For 8 crystals that contain sulfur we have calculated the band gap, Poisson's ratio and Young's modulus with PBEsol, and the runs were done in VASP. The results are tabulated below.

```
crystal     structure  band gap (eV)  Poisson's ratio  Young's modulus (GPa)
Hg3Se2S         I-4m2           0.00             0.38                     40
Cd3HgTe2S2       P3m1           0.00             0.37                     38
LaPbS2         P4/mmm           0.00             0.34                     66
Cd4S3O          Pm-3m           0.00             0.31                    103
AlIn3S4            Pm           1.23             0.23                     52
AlGaTeS2         Imm2           1.92             0.21                     48
Fe2Se3S            Pm           0.36             0.20                    260
FeSeS        P2_12_12           0.44             0.20                    275
```

Where the band gap is larger, the Poisson's ratio is mostly lower, though not in every case. AlIn3S4 goes against this: its band gap is larger than that of Fe2Se3S (1.23 eV against 0.36 eV), yet its Poisson's ratio is higher (0.23 against 0.20).